Calculated maximum zone-centre phonon frequency without LO shift and formation energy of crystals of space group P4/mmm

Each row of the table is one of 9 crystals of space group P4/mmm. The columns give the maximum zone-centre phonon frequency without LO shift and formation energy from PBEsol calculations. Quantum ESPRESSO was used for all of them.

```
crystal    max. phonon at Γ, no LO shift (cm⁻¹)  formation energy (eV/atom)
Ti2GaCu                                  256.16                     −0.3198
Rb2TaNbO6                                765.04                     −2.6030
TiAl2Ru3                                 344.84                     −0.6937
FePd                                     253.69                     −0.0506
TaCo2Ru                                  240.29                     −0.2124
HfWCN                                    605.76                     −0.6384
Na2TaNbO6                                883.19                     −2.6255
KLaTi2O6                                 738.76                     −3.1716
K2TaNbO6                                 824.17                     −2.6818
```

Look at the formation energy and the maximum zone-centre phonon frequency without LO shift side by side. Where the formation energy is higher, the maximum zone-centre phonon frequency without LO shift is mostly lower. An exception appears with Na2TaNbO6 and KLaTi2O6. Of the two, Na2TaNbO6 has the higher formation energy: −2.6255 eV/atom versus −3.1716 eV/atom. Its maximum zone-centre phonon frequency without LO shift, however, is higher: 883.19 cm⁻¹ versus 738.76 cm⁻¹. The maximum zone-centre phonon frequency without LO shift is highest for Na2TaNbO6 (883.19 cm⁻¹). It is lowest for TaCo2Ru (240.29 cm⁻¹). Down one group, in the series Na2TaNbO6 883.19 cm⁻¹, K2TaNbO6 824.17 cm⁻¹, Rb2TaNbO6 765.04 cm⁻¹, the maximum zone-centre phonon frequency without LO shift decreases steadily.